UPET was used to calculate the Poisson's ratio and longitudinal speed of sound of 10 crystals of space group Imma with PET-MAD-S 1.6+D3(BJ), and the results were entered in the table. Unlike the other columns, the mean atomic mass was derived from the formula rather than calculated.

```
crystal,mean atomic mass (u),Poisson's ratio,longitudinal speed of sound (km/s)
Si2SnN4,33,0.197,9.71
LiWAsO6,40,0.211,7.32
ZrHfSi2S2,65,0.225,6.22
LiMoBiO6,45,0.214,6.15
LiWBiO6,55,0.211,5.76
LiBiTeO6,49,0.210,5.72
ZnCdSiS4,48,0.360,5.41
ZnCdGeS4,54,0.355,5.04
HfSnS4,71,0.240,4.05
LiBiI4,121,0.262,2.17
```

A higher longitudinal speed of sound mostly went together with a lower mean atomic mass. Compared with ZnCdSiS4, ZrHfSi2S2 had a higher longitudinal speed of sound, 6.22 km/s against 5.41 km/s, but a higher mean atomic mass, 65 u against 48 u, contrary to the tendency. No crystal in the table exceeded Si2SnN4 in longitudinal speed of sound, which came to 9.71 km/s, and none fell below LiBiI4, at 2.17 km/s.